Unnamed-code calculations with r2SCAN provided the surface energy, mean nearest-neighbour distance and work function of the 9 films with (010) faces in the table.

```
crystal,crystal structure,film,surface energy (J/m²),mean nearest-neighbour distance (Å),work function (eV)
CaSb2(010),P2_1/m,8.6 Å,0.53,2.9983,3.996
MgAl5(010),C2/m,7.3 Å,0.97,2.7786,3.938
BaCa5(010),C2/m,12.0 Å,0.56,3.9592,2.875
In2Ni3Bi2(010),C2/m,10.4 Å,0.92,2.5844,4.289
TiAl(010),C2/m,10.2 Å,2.01,2.6957,3.412
Y2AlRe2Sb(010),Amm2,6.3 Å,1.80,2.6623,3.809
Si4C(010),C2/m,3.5 Å,0.88,1.9198,4.673
TaNbP2(010),Pc,18.7 Å,2.32,2.5012,3.840
TiVSi4(010),Amm2,6.9 Å,1.89,2.4373,4.568
```

In general, the mean nearest-neighbour distance is smaller where the work function is larger. Contrary to this tendency, the mean nearest-neighbour distance of CaSb2(010) (2.9983 Å) is larger than that of Y2AlRe2Sb(010) (2.6623 Å), even though the work function of CaSb2(010) (3.996 eV) is larger than that of Y2AlRe2Sb(010) (3.809 eV).